What you see in the table are the electron affinity, minimum direct gap and ionisation energy of 12 single layers, calculated with PBE+D4 using VASP 6.6.1.

| crystal | electron affinity (eV) | minimum direct gap (eV) | ionisation energy (eV) |
|---|---|---|---|
| MgCl2 | 2.143 | 6.08 | 8.226 |
| AgI | 3.553 | 2.06 | 5.614 |
| GaS | 3.687 | 2.83 | 6.266 |
| GaTe | 3.768 | 1.98 | 5.323 |
| As | 3.818 | 0.37 | 4.091 |
| InTe | 3.831 | 1.69 | 5.467 |
| P | 4.167 | 0.74 | 4.901 |
| InSe | 4.354 | 1.72 | 5.998 |
| InS | 4.501 | 1.99 | 6.402 |
| BiClO | 4.642 | 3.47 | 7.422 |
| Bi2Se3 | 4.995 | 1.30 | 5.932 |
| Sb2S3 | 5.053 | 1.01 | 5.806 |

Roughly speaking, the crystals that have the higher ionisation energy are also the ones with the larger minimum direct gap, though there are exceptions. InSe and AgI go against the trend. InSe has the higher ionisation energy of the two (5.998 eV versus 5.614 eV), but its minimum direct gap of 1.72 eV is smaller than the 2.06 eV we get for AgI. If you scan the minimum direct gap column, the top value belongs to MgCl2 with 6.08 eV and the bottom value to As with 0.37 eV.